### The mean nearest-neighbour distance, Young's modulus and effective hole mass of crystals that contain aluminium

The calculations cover 6 crystals that contain aluminium. They were run with PBEsol+D3(BJ) in SIESTA. The table collects the resulting mean nearest-neighbour distance, Young's modulus and effective hole mass.

\begin{tabular}{lrrr}
\hline
crystal & mean nearest-neighbour distance (Å) & Young's modulus (GPa) & hole mass (mₑ) \\
\hline
AlInO3 (R3c) & 1.93 & 266 & 2.906 \\
Al2SeS (R3m) & 2.38 & 58 & 0.437 \\
Al5As2P3 (I-4m2) & 2.39 & 110 & 0.318 \\
Al3As2P (Imm2) & 2.39 & 105 & 0.274 \\
AlIn5P6 (P3m1) & 2.49 & 85 & 0.216 \\
Al2SbAs (R3m) & 2.51 & 85 & 0.206 \\
\hline
\end{tabular}

The range of the effective hole mass runs from 0.206 mₑ for Al2SbAs to 2.906 mₑ for AlInO3. The mean nearest-neighbour distance and the effective hole mass tend to move in opposite directions. A larger mean nearest-neighbour distance mostly comes with a smaller effective hole mass. Split the table into two groups. The 3 crystals that contain arsenic average 0.266 mₑ in effective hole mass. The rest average 1.186 mₑ.